Consider the 11 crystals that contain nickel in the table below, whose volume per atom and band gap on the k-point mesh have been obtained from PBE+U calculations run in VASP 6.6.1. A gap below 0.1 eV counts as zero.

```json
[
  {"crystal": "Gd5Ga11Ni6 (Cmmm)", "volume per atom (Å³)": 17.43, "gap on the k-point mesh (eV)": 0.00},
  {"crystal": "EuCoNiBi2 (P4/nmm)", "volume per atom (Å³)": 22.54, "gap on the k-point mesh (eV)": 0.00},
  {"crystal": "Ni5CuO8 (R-3m)", "volume per atom (Å³)": 10.11, "gap on the k-point mesh (eV)": 0.00},
  {"crystal": "MgNi2O4 (I4_1/amd)", "volume per atom (Å³)": 10.26, "gap on the k-point mesh (eV)": 0.28},
  {"crystal": "BaPr3Ni2O8 (Amm2)", "volume per atom (Å³)": 13.60, "gap on the k-point mesh (eV)": 0.59},
  {"crystal": "MnNiAs2O6 (C2/c)", "volume per atom (Å³)": 12.18, "gap on the k-point mesh (eV)": 0.59},
  {"crystal": "NiCuAsO4 (P2_1/c)", "volume per atom (Å³)": 13.56, "gap on the k-point mesh (eV)": 0.67},
  {"crystal": "NaTlNi2O3 (P2_12_12_1)", "volume per atom (Å³)": 13.60, "gap on the k-point mesh (eV)": 1.30},
  {"crystal": "LiNiGe3O8 (Pc)", "volume per atom (Å³)": 13.86, "gap on the k-point mesh (eV)": 2.08},
  {"crystal": "Rb2CoNi3F10 (P-1)", "volume per atom (Å³)": 15.39, "gap on the k-point mesh (eV)": 2.46},
  {"crystal": "MnNi2B2O6 (Pnnm)", "volume per atom (Å³)": 9.75, "gap on the k-point mesh (eV)": 3.02}
]
```

No clear connection between the volume per atom and the band gap on the k-point mesh can be read from these values. The volume per atom is largest for EuCoNiBi2, at 22.54 Å³, and smallest for MnNi2B2O6, at 9.75 Å³. The crystals BaPr3Ni2O8 and LiNiGe3O8 have nearly the same volume per atom, 13.60 Å³ and 13.86 Å³, yet their band gap on the k-point mesh differs clearly: 0.59 eV against 2.08 eV. If we split the table, the 8 crystals that contain oxygen come to a mean volume per atom of 12.12 Å³, and the remaining ones to 18.45 Å³.